Films that contain gallium, calculated electron affinity and minimum direct gap

This entry records electron affinity and minimum direct gap for 11 films that contain gallium. None of the values are measured: each comes from an LDA calculation in SIESTA. The crystal structures had been relaxed beforehand with r2SCAN.

```
crystal	crystal structure	film	electron affinity (eV)	minimum direct gap (eV)
Ga2O3(100)	C2/m	6.0 Å	5.2	2.118
GaIn2AsP2(010)	Cc	6.2 Å	4.8	0.841
GaIn3Te2Se2(100)	C2	8.2 Å	4.6	0.978
GaN(110)	zinc blende	6.4 Å	4.3	1.802
Al2Ga3Sb4As(100)	Imm2	8.6 Å	4.2	0.541
AlGaPN(11-20)	P3m1	7.0 Å	4.2	1.183
GaSb(10-10)	wurtzite	11.2 Å	4.1	0.696
Ga2InSb3(100)	I-4m2	8.8 Å	4.1	0.508
Ga3Sb2P(100)	Imm2	4.2 Å	3.9	1.521
GaAlAs2(11-20)	R3m	4.0 Å	3.7	1.945
Ga2In3As5(11-20)	R3m	4.2 Å	3.7	1.839
```

No obvious pattern links the minimum direct gap of these crystals to their electron affinity.